# Point defects in crystals that contain sulfur: maximum shift of a host atom and maximum gap near the Fermi level

The following maximum shift of a host atom and maximum gap near the Fermi level of 10 point defects in crystals that contain sulfur come from calculations I ran in VASP 6.6.1 with PBE.

```
crystal        crystal structure                                               defect  max. shift of a host atom (Å)  max. gap near the Fermi level (eV)
Zn2SeS                       R3m                   S-on-Se antisite, cell of 28 atoms                          0.089                                1.40
Mg3Cd3Te2SeS3               P31m                  Se-on-Te antisite, cell of 36 atoms                          0.154                                1.05
Cd4Se3S                    P-43m                         Se vacancy, cell of 31 atoms                          0.746                                1.04
NaS                        P-62m           Na vacancy (site 2 of 2), cell of 35 atoms                          0.189                                1.00
Zn6SeS5                     P3m1                    Se interstitial, cell of 37 atoms                          1.087                                0.93
Sn2SeS3                     Ima2  Sn vacancy (next to 4 S and 2 Se), cell of 23 atoms                          1.062                                0.85
Pb2SeS                      R-3m                  Se-on-Pb antisite, cell of 28 atoms                          0.167                                0.52
PbS                    rock salt                         Pb vacancy, cell of 31 atoms                          0.078                                0.47
ZnHgTeS                     P3m1                         Te vacancy, cell of 35 atoms                          2.758                                0.30
Pb4TeSeS2                   P2/m     Te-on-S antisite (site 1 of 2), cell of 32 atoms                          0.157                                0.24
```

The maximum gap near the Fermi level is largest for the S-on-Se antisite in Zn2SeS and smallest for the Te-on-S antisite in Pb4TeSeS2. The maximum gap near the Fermi level and the maximum shift of a host atom do not follow each other in any clear way here. The 3 crystals that contain lead have a mean maximum gap near the Fermi level of 0.41 eV, against 0.94 eV for the others.